For 9 films that contain oxygen, the density of states near the Fermi level, surface energy, work function and mean nearest-neighbour distance were calculated in CP2K 2026.2 with PBE, and the table collects the results.

| crystal | crystal structure | film | DOS within 0.2 eV of the Fermi level (states/eV per atom) | surface energy (J/m²) | work function (eV) | mean nearest-neighbour distance (Å) |
|---|---|---|---|---|---|---|
| RuO2(100) | rutile | 4.5 Å | 1.0 | 1.41 | 5.5 | 1.9100 |
| HfTaO4(11-20) | R-3m | 3.5 Å | 0.4 | 0.83 | 2.8 | 1.9684 |
| La2BiO2(100) | I4/mmm | 8.2 Å | 0.3 | 0.78 | 2.8 | 2.4940 |
| NbWO4(010) | Cmmm | 10.6 Å | 0.5 | 1.11 | 4.5 | 1.9643 |
| TiIrO4(010) | P2_1/c | 7.3 Å | 0.4 | 1.42 | 6.1 | 1.9136 |
| TiWO4(001) | P2/c | 7.3 Å | 0.4 | 1.05 | 4.4 | 1.8888 |
| HfWO4(010) | Cmmm | 3.5 Å | 0.5 | 1.12 | 4.6 | 1.9911 |
| TiIr2WO8(001) | Immm | 9.8 Å | 0.3 | 0.80 | 5.3 | 1.9527 |
| WMoO4(010) | Cmmm | 3.5 Å | 0.8 | 1.20 | 5.5 | 1.9528 |

As a tendency, crystals with a higher surface energy also showed a larger work function. NbWO4(010) and TiIr2WO8(001) went against this. NbWO4(010) had the higher surface energy, 1.11 J/m² against 0.80 J/m², but its work function, 4.5 eV, was smaller than the 5.3 eV of TiIr2WO8(001).